Crystals of space group R-3m: Poisson's ratio, mean nearest-neighbour distance, elastic constant C44 and elastic constant C12

With UPET, the Poisson's ratio, mean nearest-neighbour distance, elastic constant C44 and elastic constant C12 were computed at the PET-OMAD-S level for 10 crystals of space group R-3m, which are collected in the following table.

| crystal | Poisson's ratio | mean nearest-neighbour distance (Å) | C44 (GPa) | C12 (GPa) |
|---|---|---|---|---|
| CsBiSe2 | 0.285 | 3.103 | 21 | 14.7 |
| Y2ScAlN4 | 0.256 | 2.255 | 113 | 122.3 |
| BaTiF6 | 0.305 | 1.983 | 17 | 40.4 |
| NaGaSe2 | 0.275 | 2.702 | 24 | 42.6 |
| YTlS2 | 0.267 | 2.839 | 28 | 26.7 |
| V2O3 | 0.368 | 1.758 | 17 | 190.0 |
| K4BeP2 | 0.347 | 2.720 | 2 | 12.1 |
| Cd2TeS | 0.338 | 2.804 | 31 | 44.6 |
| Hf2AlC | 0.229 | 2.434 | 76 | 62.4 |
| Mg7Te6Se | 0.243 | 2.911 | 35 | 28.4 |

The largest mean nearest-neighbour distance in the table is found for CsBiSe2 (3.103 Å), the smallest for V2O3 (1.758 Å). A tendency is seen for the elastic constant C12 to be lower where the mean nearest-neighbour distance is larger. An exception to this tendency is Mg7Te6Se: its mean nearest-neighbour distance is larger than that of K4BeP2 (2.911 Å against 2.720 Å), yet its elastic constant C12 is higher (28.4 GPa against 12.1 GPa).